# Calculated density, mean nearest-neighbour distance and formation energy for crystals of space group Cmmm

Using UPET and PET-OMAD-S, I worked out the density, mean nearest-neighbour distance and formation energy of 18 crystals of space group Cmmm. The results are gathered in the table. The mean atomic mass in the table follows from the formula alone, not from any calculation.

| crystal | density (g/cm³) | mean nearest-neighbour distance (Å) | mean atomic mass (u) | formation energy (eV/atom) |
|---|---|---|---|---|
| MgAu3 | 15.2 | 2.87 | 153.80 | -0.397 |
| WMo2 | 13.5 | 2.72 | 125.25 | -0.004 |
| AgMo | 10.8 | 2.62 | 101.91 | 0.470 |
| HfW3Si8 | 9.5 | 2.62 | 79.56 | -0.422 |
| Zr2HfNbN4 | 9.3 | 2.23 | 63.73 | -1.769 |
| HfNb7N8 | 9.2 | 2.17 | 58.81 | -1.279 |
| TaNbW2Si8 | 8.6 | 2.64 | 72.18 | -0.484 |
| SnPb2Se3 | 7.7 | 3.01 | 128.34 | -0.499 |
| HfTiSi2 | 7.4 | 2.61 | 70.63 | -0.546 |
| Zr3VC4 | 6.6 | 2.23 | 46.58 | -0.760 |
| IrRuMo2Si8 | 6.6 | 2.47 | 59.16 | -0.298 |
| NbAl6Mo | 4.8 | 2.66 | 43.84 | -0.345 |
| Al4As3N | 4.6 | 2.31 | 43.34 | -0.191 |
| Sc7BN8 | 4.3 | 2.13 | 27.35 | -1.584 |
| NbVS4 | 4.2 | 2.33 | 45.35 | -0.897 |
| TiAl2 | 3.6 | 2.70 | 33.94 | -0.435 |
| Cs2Ca2BrCl5 | 3.2 | 2.91 | 60.31 | -2.300 |
| BaNaAl8 | 2.8 | 2.80 | 37.62 | -0.057 |

- The densities range from 2.8 g/cm³ for BaNaAl8 up to 15.2 g/cm³ for MgAu3.
- Crystals with a higher mean atomic mass mostly turn out to have a higher density as well.
- The rule does not hold for Cs2Ca2BrCl5 compared with NbAl6Mo. Its mean atomic mass is higher (60.31 u versus 43.84 u), but its density is lower (3.2 g/cm³ versus 4.8 g/cm³).
- It may seem surprising that Cs2Ca2BrCl5, with its heavier atoms, is the less dense of the two. The explanation is the space each atom occupies, 31.5 Å³ for Cs2Ca2BrCl5 against 15.2 Å³ for NbAl6Mo. Because density is mean atomic mass over volume per atom, the larger volume outweighs the heavier mass.